Here we collect the elastic constant C44, transverse speed of sound and mean nearest-neighbour distance of 13 crystals of three elements. The values come from calculations with MACE-MPA-0, run in MACE.

```
crystal                     C44 (GPa)  transverse speed of sound (km/s)  mean nearest-neighbour distance (Å)
In4SiPb (R3m)                   14.42                              0.84                                2.952
Zn3Sb2P4 (P-43m)                 4.82                              1.31                                2.581
La2Se2S (P-6m2)                  7.27                              1.72                                2.920
CsSnCl3 (cubic perovskite)       7.48                              1.83                                3.046
InNiSb (half-Heusler)           21.01                              1.89                                2.730
AgGaS2 (I-42d)                  27.76                              2.04                                2.382
MnCuS2 (R-3m)                   21.33                              2.64                                2.213
CaMg9Fe2 (P6/mmm)               18.81                              2.91                                2.829
GaCuO2 (P6_3/mmc)               26.58                              2.91                                1.909
Ta4Co7Ge6 (Im-3m)              110.45                              2.98                                2.481
GdAl3Ni (I4mm)                  54.88                              3.04                                2.487
Zr7Pb2O16 (R-3)                 78.53                              3.30                                2.154
CdNiO2 (Fd-3m)                  80.36                              3.30                                2.208
```

There is a trend between the elastic constant C44 and the transverse speed of sound. Crystals with a higher elastic constant C44 mostly show a higher transverse speed of sound. An exception is AgGaS2. Its elastic constant C44 of 27.76 GPa is higher than the 18.81 GPa of CaMg9Fe2. Its transverse speed of sound of 2.04 km/s is lower than the 2.91 km/s of CaMg9Fe2. In4SiPb and La2Se2S also break the trend. In4SiPb has the higher elastic constant C44, 14.42 GPa compared with 7.27 GPa. But its transverse speed of sound, 0.84 km/s, is lower than the 1.72 km/s of La2Se2S. We can split the table in two. The 3 crystals that contain oxygen average 61.82 GPa in elastic constant C44. The others average 28.82 GPa. In this table, the elastic constant C44 of Ta4Co7Ge6 is the highest, at 110.45 GPa. That of Zn3Sb2P4 is the lowest, at 4.82 GPa.